Below you find the maximum atomic spin moment and gap between filled and empty levels for 10 point defects in crystals that contain oxygen. The numbers are calculated values. We used HSE03 in VASP. The crystal structures were relaxed beforehand with a different method, PBE.

```
crystal    crystal structure                                                               defect  max. spin moment of an atom (μB)  gap between filled and empty levels (eV)
TiO2                    Pbcn                                                             12.5% Nb                              0.26                                     0.000
WMoO6                   P4mm                                            V-doped, cell of 32 atoms                              0.11                                     0.000
Ba2TaBiO6                R-3                                         Ta vacancy, cell of 39 atoms                              0.09                                     0.000
Mg2GeSnO6                 R3                                           Al-doped, cell of 40 atoms                              0.14                                     0.000
KTaO3                 P4/mmm  Ta vacancy, −1% biaxial strain in the (001) plane, cell of 29 atoms                              0.72                                     0.000
LiTaO3                  Cmcm                                  Ta-on-Li antisite, cell of 30 atoms                              0.61                                     0.280
ScAlO3                   R3c                                         Al vacancy, cell of 39 atoms                              0.53                                     0.948
FeH4Cl2O2               C2/m                                         Cl vacancy, cell of 35 atoms                              3.68                                     1.486
Mn3O4               I4_1/amd                                           Cd-doped, cell of 28 atoms                              4.52                                     1.763
Zr2HfTiO8              P-42m                                                              12.5% N                              0.56                                     2.489
```

Among the crystals that contain tantalum, 3 in all, the mean gap between filled and empty levels is 0.093 eV. Among the others it is 0.955 eV. Compare the gap between filled and empty levels with the maximum atomic spin moment. On the whole, a larger gap between filled and empty levels comes with a larger maximum atomic spin moment. Compare the Al vacancy in ScAlO3 with the Ta vacancy in KTaO3. The gap between filled and empty levels is 0.948 eV for the Al vacancy in ScAlO3 and 0.000 eV for the Ta vacancy in KTaO3. By the tendency, you would expect the opposite of what we find: the maximum atomic spin moment of the Al vacancy in ScAlO3 is smaller, 0.53 μB against 0.72 μB. Zr2HfTiO8 with 12.5% N and the Cl vacancy in FeH4Cl2O2 are another exception. Zr2HfTiO8 with 12.5% N has the larger gap between filled and empty levels (2.489 eV against 1.486 eV). Yet its maximum atomic spin moment is smaller: 0.56 μB against 3.68 μB.